Each row below is one of 13 crystals of space group I4/mmm, with its mean nearest-neighbour distance and shear modulus as calculated by VASP using PBE.

| crystal | mean nearest-neighbour distance (Å) | shear modulus (GPa) |
|---|---|---|
| HfTi2CN2 | 2.13 | 184.21 |
| Hf2TiC3 | 2.23 | 176.71 |
| CrSi2 | 2.47 | 170.91 |
| YSc2N3 | 2.23 | 135.94 |
| Sc3In2N5 | 2.25 | 119.48 |
| Sc2GaInN4 | 2.21 | 119.18 |
| Ba4ZrHf2SnO12 | 2.27 | 95.37 |
| FeNi2 | 2.50 | 86.96 |
| HfAl3 | 2.83 | 81.90 |
| Ti2Zn | 2.77 | 47.98 |
| LiAl3 | 2.85 | 35.51 |
| Pb3SeS2 | 3.00 | 28.36 |
| Sr5Ca3 | 4.13 | 6.47 |

The highest shear modulus in this set belongs to HfTi2CN2 (184.21 GPa). The lowest belongs to Sr5Ca3 (6.47 GPa). Crystals with a higher shear modulus tend to have a smaller mean nearest-neighbour distance, though not in every case. An example that goes the other way: the shear modulus of CrSi2 (170.91 GPa) is higher than that of Sc2GaInN4 (119.18 GPa), and still CrSi2 has a larger mean nearest-neighbour distance, 2.47 Å compared with 2.21 Å.